# Computed change in volume per atom, maximum gap near the Fermi level and distance to the site's neighbours of cadmium-doped crystals

Here are 10 cadmium-doped crystals. For each one we give the change in volume per atom, maximum gap near the Fermi level and distance to the site's neighbours, calculated with rev-vdW-DF2 in VASP 6.6.1.

| crystal | crystal structure | defect | change in volume (%) | max. gap near the Fermi level (eV) | mean distance to neighbours (Å) |
|---|---|---|---|---|---|
| Bi2BrClO2 | P4mm | Cd-doped, cell of 24 atoms | -0.79 | 2.47 | 2.379 |
| BiSb3Te5Se | R3m | Cd-doped, cell of 30 atoms | -1.31 | 0.32 | 3.064 |
| Li2O | antifluorite | Cd-doped, cell of 48 atoms | 5.82 | 3.08 | 2.316 |
| Ga2In2Te3S | P3m1 | Cd-doped, cell of 32 atoms | -1.52 | 0.27 | 2.805 |
| ScAlSe3 | P3m1 | Cd-doped, cell of 35 atoms | 1.38 | 1.34 | 2.638 |
| CrCl3 | R-3 | Cd-doped, cell of 32 atoms | 2.58 | 1.61 | 2.601 |
| AgNO2 | Imm2 | Cd-doped, cell of 32 atoms | -2.07 | 0.98 | 2.392 |
| MnPS3 | C2/m | Cd-doped, cell of 30 atoms | 1.96 | 0.94 | 2.708 |
| BiSbTe2Se | Cm | Cd-doped, cell of 30 atoms | -1.59 | 0.47 | 3.039 |
| Sb2Te3 | R-3m | Cd-doped, cell of 35 atoms | -1.36 | 0.28 | 3.075 |

Of all crystals here, Cd-doped Li2O has the largest maximum gap near the Fermi level: 3.08 eV. Cd-doped Ga2In2Te3S has the smallest maximum gap near the Fermi level: 0.27 eV. In most cases a larger maximum gap near the Fermi level goes with a smaller distance to the site's neighbours. The tendency does not always hold. For Cd-doped BiSb3Te5Se the maximum gap near the Fermi level is 0.32 eV, for Cd-doped Ga2In2Te3S it is 0.27 eV. The distance to the site's neighbours of Cd-doped BiSb3Te5Se is 3.064 Å, which is larger than the 2.805 Å of Cd-doped Ga2In2Te3S.